# Table of formation energy and volume per atom for crystals of three elements

For 14 crystals of three elements, PBEsol calculations in GPAW yield the formation energy and volume per atom shown in the table. We take the mean atomic mass from the formula. It is not a calculation result.

| crystal | structure | formation energy (eV/atom) | mean atomic mass (u) | volume per atom (Å³) |
|---|---|---|---|---|
| TaNbO4 | P2_1/c | -2.64 | 56.31 | 11.650 |
| HfV2N3 | P-3m1 | -1.31 | 53.73 | 9.531 |
| HfPd4Ge | P-6m2 | -0.54 | 112.80 | 15.658 |
| Al3Ga3Cu2 | P-4m2 | 0.00 | 52.15 | 15.005 |
| V5PbB2 | I4/mcm | -0.27 | 60.44 | 12.677 |
| BaW2O6 | P-31m | -2.29 | 66.78 | 15.312 |
| Mg6AgAu | P4/mmm | -0.23 | 56.33 | 19.105 |
| Nb6CN2 | P-3m1 | -0.84 | 66.38 | 13.508 |
| Zr3TiO8 | Pm-3m | -3.32 | 37.46 | 10.372 |
| CaGeH6 | R-3 | 0.02 | 14.84 | 9.479 |
| FeCoB | Fmmm | -0.33 | 41.86 | 8.601 |
| V2AlRe | Heusler | -0.19 | 78.77 | 13.667 |
| CoPt2Si6 | I4/mmm | -0.52 | 68.62 | 14.755 |
| Al8Co3Ru5 | Pmmm | -0.61 | 56.13 | 12.594 |

Mg6AgAu has the largest volume per atom in the table, at 19.105 Å³, and FeCoB the smallest, at 8.601 Å³. In general, where the volume per atom is larger, the mean atomic mass is higher too. Mg6AgAu and V2AlRe go the other way. Mg6AgAu has the larger volume per atom, 19.105 Å³ against 13.667 Å³, and still its mean atomic mass is lower, 56.33 u against 78.77 u.